# Results for crystals that contain gallium: density of states near the Fermi level, volume per atom and band gap

Each of the 14 crystals that contain gallium in the table has been treated with LDA in CP2K, and the density of states near the Fermi level, volume per atom and band gap given there are the results of these calculations.

```
crystal            DOS within 0.2 eV of the Fermi level (states/eV per atom)  volume per atom (Å³)  band gap (eV)
Ga2InSb2P (P3m1)                                                        0.09                26.911           0.00
Ga4InSbN4 (R3m)                                                         0.11                14.879           0.00
AlGaAsN (R3m)                                                           0.13                16.097           0.00
GaBiSb2Te6 (R3m)                                                        0.21                30.226           0.00
Ga2InSbN4 (P-42m)                                                       0.22                13.881           0.00
GaAg3 (P-3m1)                                                           0.27                16.184           0.00
GaInGe2Te5 (R3m)                                                        0.27                27.034           0.00
ZnGaCu (Pmmm)                                                           0.28                15.168           0.00
GaSbTe3 (R3m)                                                           0.33                28.387           0.00
Ga5Cd (P-6m2)                                                           0.35                18.211           0.00
GaIn3P4 (I-43m)                                                         0.37                19.081           0.00
TiGaSb (Fdd2)                                                           0.38                17.654           0.00
Mg6GaSn (P4/mmm)                                                        0.38                20.957           0.00
GaNi3 (Fm-3m)                                                           0.74                10.684           0.00
```

Across these crystals, volume per atom and density of states near the Fermi level appear to vary independently of one another. Taken together, the 3 crystals that contain tellurium reach a mean volume per atom of 28.549 Å³. For the remaining crystals the mean is 17.246 Å³.